# Maximum atomic spin moment and maximum gap near the Fermi level of point defects in crystals that contain germanium

The table lists maximum atomic spin moment and maximum gap near the Fermi level for 12 point defects in crystals that contain germanium. All values were calculated with LDA in VASP. Structures were relaxed beforehand with r2SCAN, not with the method used here.

```
crystal    crystal structure                                      defect  max. spin moment of an atom (μB)  max. gap near the Fermi level (eV)
ZrHf2GeO8              I-42m            F interstitial, cell of 25 atoms                             0.166                                 3.9
Mg2HfGeO6                 R3                Ge vacancy, cell of 39 atoms                             0.475                                 3.7
La2MgGeO6                R-3                  Sb-doped, cell of 70 atoms                             0.267                                 3.4
SiGeO4                C222_1                   N-doped, cell of 24 atoms                             0.545                                 3.1
CaGe2O5                 Pbam                  In-doped, cell of 32 atoms                             0.169                                 2.6
Al4GeO8                 C2/m           Al interstitial, cell of 27 atoms                             0.123                                 2.4
MgSc2GeO6             P2_1/c                   P-doped, cell of 40 atoms                             0.314                                 2.0
Cd2SiGeO6                 R3                  Ga-doped, cell of 40 atoms                             0.065                                 1.9
Mg2GeO4               spinel                  Ag-doped, cell of 56 atoms                             0.406                                 1.8
Sr3GeO5                P-43m                  Bi-doped, cell of 36 atoms                             0.150                                 1.3
Ge3N4                   P31c  Ge vacancy (site 1 of 2), cell of 27 atoms                             0.699                                 1.3
InAgGeSe4                I-4                In vacancy, cell of 34 atoms                             0.237                                 0.4
```

The maximum gap near the Fermi level ranges from 0.4 eV for the In vacancy in InAgGeSe4 to 3.9 eV for the F interstitial in ZrHf2GeO8. The maximum gap near the Fermi level and the maximum atomic spin moment appear unrelated here.